### Density of states near the Fermi level and net spin moment per atom of films that contain copper

This page collects calculated values of density of states near the Fermi level and net spin moment per atom for 7 films that contain copper. All calculations were carried out in SIESTA 5.4.2 with LDA. All calculations start from structures relaxed with PBE.

```json
[
  {"crystal": "Ni2CuIr(110)", "crystal structure": "Pmmm", "film": "8.5 Å", "DOS within 0.2 eV of the Fermi level (states/eV per atom)": 1.68, "net moment per atom (μB)": 0.178},
  {"crystal": "MnZn2Cu(110)", "crystal structure": "P4/mmm", "film": "5.8 Å", "DOS within 0.2 eV of the Fermi level (states/eV per atom)": 0.64, "net moment per atom (μB)": 0.783},
  {"crystal": "Ni2Cu(11-20)", "crystal structure": "CdI2 type", "film": "3.8 Å", "DOS within 0.2 eV of the Fermi level (states/eV per atom)": 1.68, "net moment per atom (μB)": 0.413},
  {"crystal": "CoNi2Cu(110)", "crystal structure": "P4mm", "film": "7.1 Å", "DOS within 0.2 eV of the Fermi level (states/eV per atom)": 1.45, "net moment per atom (μB)": 0.730},
  {"crystal": "Al2CoCu(110)", "crystal structure": "P4/mmm", "film": "12.2 Å", "DOS within 0.2 eV of the Fermi level (states/eV per atom)": 0.58, "net moment per atom (μB)": 0.001},
  {"crystal": "Fe6CoCu(010)", "crystal structure": "–", "film": "8 Å, Cu at the surface", "DOS within 0.2 eV of the Fermi level (states/eV per atom)": 0.95, "net moment per atom (μB)": 2.146},
  {"crystal": "VCoCu(100)", "crystal structure": "I4mm", "film": "4.5 Å", "DOS within 0.2 eV of the Fermi level (states/eV per atom)": 1.39, "net moment per atom (μB)": 0.221}
]
```

Among the crystals listed, Fe6CoCu(010) has the largest net spin moment per atom, at 2.146 μB, while Al2CoCu(110) has the smallest, at 0.001 μB. No clear relation between the net spin moment per atom and the density of states near the Fermi level is apparent in this table.